Maximum zone-centre phonon frequency without LO shift, volume per atom, minimum optical phonon frequency and band gap of crystals that contain tin

Calculated values (r2SCAN+D3(BJ), the unnamed code) of the maximum zone-centre phonon frequency without LO shift, volume per atom, minimum optical phonon frequency and band gap are listed for 13 crystals that contain tin.

| crystal | structure | max. phonon at Γ, no LO shift (cm⁻¹) | volume per atom (Å³) | min. optical phonon at Γ (cm⁻¹) | band gap (eV) |
|---|---|---|---|---|---|
| SiGeSn2O8 | P2/m | 875.45 | 10.2 | 134.45 | 2.4 |
| SnO2 | Pbcn | 751.74 | 11.8 | 144.80 | 2.2 |
| Zn2GeSnN4 | Pc | 740.26 | 12.2 | 107.60 | 1.3 |
| SnO2 | CdI2 type | 520.47 | 13.3 | 419.49 | 2.6 |
| Sn3N4 | P6_3/m | 786.33 | 16.5 | 62.62 | 0.6 |
| ZnSn2O3 | P2_1/m | 573.72 | 17.1 | 48.15 | 1.2 |
| NbSn3S8 | P-3m1 | 342.18 | 22.6 | -73.65 | 0.0 |
| ZrSnS4 | P-3m1 | 359.91 | 22.8 | 27.74 | 1.2 |
| ZrSnSe2S2 | P3m1 | 330.46 | 24.3 | 24.79 | 0.9 |
| SnSeS | P-3m1 | 333.23 | 24.6 | 24.50 | 1.2 |
| SnSeS | P3m1 | 318.92 | 24.6 | 145.35 | 1.2 |
| SnSe2 | R3m | 227.23 | 25.0 | 56.79 | 0.0 |
| SnS2 | Ibam | 401.69 | 29.2 | 63.51 | 2.5 |

Of the crystals, 4 contain oxygen. Their mean band gap is 2.1 eV, against 1.0 eV for the others. Band gap and minimum optical phonon frequency mostly rise together: a larger band gap usually means a higher minimum optical phonon frequency. This does not hold for SnSeS (P-3m1) and SnSe2. The band gap of SnSeS (P-3m1), 1.2 eV, exceeds the 0.0 eV of SnSe2, but the minimum optical phonon frequency of SnSeS (P-3m1) is lower: 24.50 cm⁻¹ against 56.79 cm⁻¹. Negative entries in the phonon table denote imaginary frequencies. Their presence shows that the structure is not stable in this form.